### Table of point defects in crystals that contain indium with their change in volume per atom and distance to the site's neighbours

Each row of the table belongs to one of 9 point defects in crystals that contain indium and shows its change in volume per atom and distance to the site's neighbours, as SIESTA 5.4.2 calculates them with PBEsol+D3.

\begin{tabular}{lrrrr}
\hline
crystal & crystal structure & defect & change in volume (\%) & mean distance to neighbours (Å) \\
\hline
Ga3InSb4 & Amm2 & 12.5\% Sn & -0.179 & 2.6671 \\
GaIn3SbAs3 & Pmm2 & 16.7\% Te, +1\% biaxial strain in the (001) plane & 3.076 & 2.8110 \\
Ga3In3As5P & Pmm2 & 20\% S & 0.782 & 2.5504 \\
In2AsN & Pmn2\_1 & 25\% S, +2.4\% biaxial strain in the (001) plane & -0.373 & 2.6693 \\
GaIn3Se2S2 & Pm & 25\% Br & 0.559 & 2.8509 \\
InCuSe2 & I-42d & Au-doped, cell of 32 atoms & 1.420 & 2.5745 \\
InAlN2 & Pna2\_1 & 12.5\% O & 1.537 & 1.8601 \\
GaInSb2 & P-4m2 & 12.5\% Cd & -0.817 & 2.7448 \\
AlInCdO4 & Imma & Ga-doped, cell of 28 atoms & -1.244 & 1.9751 \\
\hline
\end{tabular}

The smallest distance to the site's neighbours belongs to InAlN2 with 12.5% O (1.8601 Å), the largest distance to the site's neighbours to GaIn3Se2S2 with 25% Br (2.8509 Å). Knowing the change in volume per atom of a crystal in this table tells us little about its distance to the site's neighbours. On average, the distance to the site's neighbours is 2.7248 Å for the 5 crystals that contain gallium and 2.2698 Å for the rest.